The change in volume per atom and substitution energy of 11 point defects in crystals that contain molybdenum are shown below. They were computed with MACE at the MACE-MPA-0 level.

| crystal | crystal structure | defect | change in volume (%) | substitution energy (eV) |
|---|---|---|---|---|
| TiTaMo6 | P4/mmm | Pb-doped, cell of 32 atoms | 1.35 | 2.98 |
| MoSi2 | I4/mmm | Cr-doped, cell of 27 atoms | −0.97 | 0.58 |
| GaMo2C | P6_3/mmc | Zn-doped, cell of 32 atoms | 0.04 | 0.33 |
| TiMo7 | Cmmm | Nb-doped, cell of 32 atoms | 0.42 | 0.32 |
| VMo4Si2Ge | I4/mcm | Zn-doped, cell of 32 atoms | −0.16 | −0.16 |
| TiMo | CsCl type | Mn-doped, cell of 32 atoms | −0.95 | −0.32 |
| MoC | WC type | Nb-doped, cell of 36 atoms | 0.73 | −0.35 |
| MoN | P6_3mc | Mg-doped, cell of 48 atoms | 0.47 | −0.43 |
| MoSiC2 | P-4m2 | Nb-doped, cell of 32 atoms | 0.32 | −0.48 |
| W2MoSi5Ge | Cm | Al-doped, cell of 36 atoms | −0.06 | −0.48 |
| WMoN2 | P3m1 | Ti-doped, cell of 36 atoms | −0.22 | −2.42 |

The smallest change in volume per atom is found for Cr-doped MoSi2, with −0.97 %. The largest is found for Pb-doped TiTaMo6, with 1.35 %. No clear link between the change in volume per atom and the substitution energy appears in these data.